The following table gives the Debye temperature, elastic constant C33, Poisson's ratio and longitudinal speed of sound of 19 crystals of space group I4/mmm. The values are results of PBEsol calculations carried out in the unnamed code.

| crystal | elastic Debye temperature (K) | C33 (GPa) | Poisson's ratio | longitudinal speed of sound (km/s) |
|---|---|---|---|---|
| Fe2CoPt5 | 352.9 | 351.48 | 0.3054 | 4.808 |
| YSc2GaN4 | 691.6 | 385.25 | 0.2405 | 8.130 |
| Nb2Si2C3 | 625.8 | 430.78 | 0.2927 | 7.777 |
| K2Na3F5 | 387.5 | 81.53 | 0.2537 | 5.062 |
| Ca4P2O | 498.3 | 129.68 | 0.2144 | 6.936 |
| Al4Co2RhRu | 598.8 | 364.39 | 0.2416 | 7.159 |
| V7Fe | 411.6 | 336.86 | 0.3801 | 6.448 |
| TiMo2 | 442.0 | 344.08 | 0.3049 | 6.227 |
| Ba2Sb | 164.6 | 69.01 | 0.2426 | 2.946 |
| Ta8Pd | 277.7 | 290.50 | 0.3388 | 4.352 |
| TaGa3 | 382.0 | 263.56 | 0.2445 | 4.946 |
| Al | 447.5 | 111.70 | 0.3283 | 6.710 |
| Th2BiN2 | 233.6 | 94.19 | 0.2692 | 3.546 |
| SrCaSb | 254.4 | 84.66 | 0.2010 | 4.072 |
| AgRu3 | 453.5 | 393.22 | 0.2927 | 6.082 |
| YAl4N5 | 902.7 | 414.15 | 0.2038 | 9.661 |
| BaCu2S2 | 306.2 | 126.19 | 0.3035 | 4.563 |
| Nb3Cu2 | 359.3 | 299.25 | 0.3420 | 5.443 |
| TaAs2 | 373.5 | 284.62 | 0.2574 | 5.008 |

No clear relation between the Poisson's ratio and the Debye temperature appears in this table.